Data set: band gaps of crystals that contain caesium

We calculate the band gaps of 10 crystals that contain caesium with PBEsol, running FLEUR, and collect the results in this table. The mean atomic mass column needs only the formula of each crystal, not a calculation.

```
crystal              mean atomic mass (u)  band gap (eV)
CsSn2PCl6 (P4/mmm)                     61           0.00
CsLi2CuS2 (P-6m2)                      46           0.00
CsBi2 (cubic Laves)                   184           0.00
Cs2AgSbCl6 (P4/mmm)                    71           0.00
CsZn4Bi2As (P4/mmm)                   111           0.00
CsY2AsC (P4mm)                         80           0.31
Cs2AgAsBr6 (Fm-3m)                     93           0.56
CsMnSb (P4/nmm)                       103           0.59
CsInSe2 (I4/mcm)                      101           1.71
CsAgCl2 (P4/nmm)                       78           2.17
```

The band gap and the mean atomic mass show no clear relation in this table. Band gaps calculated with PBEsol usually come out smaller than measured ones.